Below are the maximum shift of a host atom, defect formation energy and outward shift of the neighbours of 9 indium vacancies. Each value was computed with PBEsol in Quantum ESPRESSO 7.5.

| crystal | crystal structure | defect | max. shift of a host atom (Å) | defect formation energy (eV) | mean outward shift of neighbours (Å) |
|---|---|---|---|---|---|
| AlInO3 | P6_3/mmc | In vacancy, cell of 29 atoms | 0.2 | 8.84 | 0.2 |
| ScZnInO4 | R3m | In vacancy, cell of 27 atoms | 0.3 | 8.77 | 0.2 |
| AlIn3O6 | R3 | In vacancy (site 2 of 3), cell of 39 atoms | 0.4 | 8.32 | 0.2 |
| AlGaIn2O6 | R3 | In vacancy (site 2 of 2), cell of 39 atoms | 0.4 | 7.72 | 0.2 |
| AlIn3N4 | P3m1 | In vacancy (site 2 of 3), cell of 31 atoms | 0.3 | 6.38 | 0.2 |
| YScIn2N4 | Pmmm | In vacancy, cell of 31 atoms | 0.2 | 4.03 | 0.1 |
| GaIn6As7 | Cm | In vacancy (site 1 of 6), cell of 27 atoms | 0.5 | 3.15 | -0.4 |
| AlInAs2 | Cm | In vacancy (site 2 of 3), cell of 23 atoms | 0.5 | 3.11 | -0.4 |
| InTe | I4/mcm | In vacancy (10-fold site), cell of 31 atoms | 0.3 | 0.31 | 0.0 |

No crystal in the table exceeds the defect formation energy of the In vacancy in AlInO3, which is 8.84 eV, and none falls below that of the In vacancy in InTe, which is 0.31 eV. With some exceptions, the crystals with larger outward shifts of the neighbours are also those with higher defect formation energies. The tendency does not hold for the In vacancy in InTe and the In vacancy in GaIn6As7. The outward shift of the neighbours of the In vacancy in InTe, 0.0 Å, is larger than that of the In vacancy in GaIn6As7, -0.4 Å, but its defect formation energy, 0.31 eV, is lower than the 3.15 eV of the In vacancy in GaIn6As7. Averaged over the 4 crystals that contain oxygen, the defect formation energy is 8.41 eV, compared with 3.40 eV for the rest. The defects carry no charge, and the atoms added or removed are exchanged with the pure elements.